For 10 crystals of space group R-3m, the basal-plane lattice thermal conductivity at 300 K and bulk modulus given below were computed with VASP 6.6.1 at the PBEsol level.

```
crystal	basal-plane lattice thermal conductivity at 300 K (W/(m K))	bulk modulus (GPa)
Sc2AlInN4	10.73	213
CuRhO2	68.24	187
Y2ScInN4	9.59	181
Al4C3	26.33	166
MgCdSe2	1.80	68
NaYSe2	5.19	42
YTlTe2	1.28	36
RbBiSe2	1.78	35
RbLaSe2	2.94	35
Sr2PI	2.08	32
```

The basal-plane lattice thermal conductivity at 300 K generally follows the bulk modulus, being higher in crystals whose bulk modulus is higher. A counterexample is given by YTlTe2 and Sr2PI. With a bulk modulus of 36 GPa, YTlTe2 exceeds Sr2PI (32 GPa) in this respect, but its basal-plane lattice thermal conductivity at 300 K, 1.28 W/(m K), is lower than the 2.08 W/(m K) found for Sr2PI. The highest bulk modulus in the table, 213 GPa, belongs to Sc2AlInN4, and the lowest, 32 GPa, to Sr2PI. Separating the 4 crystals that contain selenium from the rest gives mean bulk modulus values of 45 GPa and 136 GPa, respectively.